Elastic constant C11, lattice parameter a and minimum optical phonon frequency across a set of crystals with the Heusler structure

The table below lists the calculated elastic constant C11, lattice parameter a and minimum optical phonon frequency of 13 crystals with the Heusler structure, obtained with EAM in LAMMPS. Only the mean atomic mass is not computed here. It is fixed by the formula of each crystal.

```
crystal  C11 (GPa)  a (Å)  min. optical phonon at Γ (cm⁻¹)  mean atomic mass (u)
FeCoNi2     132.51  5.653                           214.97                  58.0
Fe2CoNi     177.75  5.680                           214.01                  57.3
FeCoPd2     169.03  5.940                           163.51                  81.9
AlNi2W      182.99  6.031                           182.80                  82.1
Al2NiPt      82.62  6.038                           127.95                  76.9
CuAgPt2      84.44  6.129                           105.89                 140.4
TiTaCu2     148.07  6.138                           171.29                  89.0
CoCuAg2     106.47  6.144                           144.99                  84.6
CuAgPd2     128.39  6.198                           138.56                  96.1
ZrAlCu2      86.94  6.247                           156.64                  61.3
AgAuPd2     143.27  6.351                           112.66                 129.4
TiTaMo2     296.01  6.415                           151.04                 105.2
CoAg2Pb      94.46  6.699                           105.50                 120.5
```

The minimum optical phonon frequency spans from 105.50 cm⁻¹ for CoAg2Pb up to 214.97 cm⁻¹ for FeCoNi2. There is a general trend for the minimum optical phonon frequency to be lower where the mean atomic mass is higher. Still, there are departures from the trend, such as TiTaCu2 and Al2NiPt. Here TiTaCu2 has the higher mean atomic mass, at 89.0 u against 76.9 u, while its minimum optical phonon frequency is higher, at 171.29 cm⁻¹ against 127.95 cm⁻¹. On average, the minimum optical phonon frequency comes to 197.50 cm⁻¹ for the 3 crystals that contain iron and to 139.73 cm⁻¹ for the others.